**Crystals that contain iodine, calculated volume per atom, shortest interatomic distance and density**

Unnamed-code calculations with PBE give the volume per atom, shortest interatomic distance and density listed here for 6 crystals that contain iodine. Mean atomic mass is fixed by the formula, so it is not a result of these calculations.

| crystal | volume per atom (Å³) | mean atomic mass (u) | shortest distance (Å) | density (g/cm³) |
|---|---|---|---|---|
| KI (zinc blende) | 63.8 | 83.00 | 3.46 | 2.2 |
| NaI (zinc blende) | 46.0 | 74.95 | 3.10 | 2.7 |
| NaCdI3 (cubic perovskite) | 42.4 | 103.22 | 2.98 | 4.0 |
| Cs2SnI6 (Fm-3m) | 48.4 | 127.33 | 2.91 | 4.4 |
| AgI (wurtzite) | 36.4 | 117.39 | 2.87 | 5.3 |
| AgI (zinc blende) | 36.4 | 117.39 | 2.87 | 5.3 |

The shortest interatomic distance and the volume per atom tend to rise together: a larger shortest interatomic distance mostly comes with a larger volume per atom. The trend fails for NaI against Cs2SnI6. Shortest interatomic distance: 3.10 Å and 2.91 Å. Volume per atom: 46.0 Å³ and 48.4 Å³. So NaI has the larger shortest interatomic distance, yet its volume per atom is smaller.